### Volume per atom and band gap of crystals that contain selenium

The following table contains calculated volume per atom and band gap for 12 crystals that contain selenium. The calculations used PBE as implemented in VASP.

```
crystal	volume per atom (Å³)	band gap (eV)
Sc4SeN3 (Pm-3m)	13.9	0.00
KLaHf2Se6 (P4/mmm)	28.1	0.16
Cd2SeSO8 (Amm2)	14.5	2.08
Hg3Te2Se (C222)	31.0	0.00
K2ZrZnSe4 (F-43m)	44.7	1.28
MgSnPb3Te2Se3 (Cm)	30.3	0.48
Cd7Te5Se2 (R3m)	34.4	0.25
Mg4Zn4TeSe7 (Pm)	26.0	1.05
Nb3Te5Se (Cm)	25.3	0.00
Al2Se3 (Cc)	25.9	2.02
HfSi2GeSe8 (P3m1)	50.2	0.00
MgPb4Se2S3 (Cm)	26.6	0.71
```

In this table the band gap and the volume per atom show no clear relation.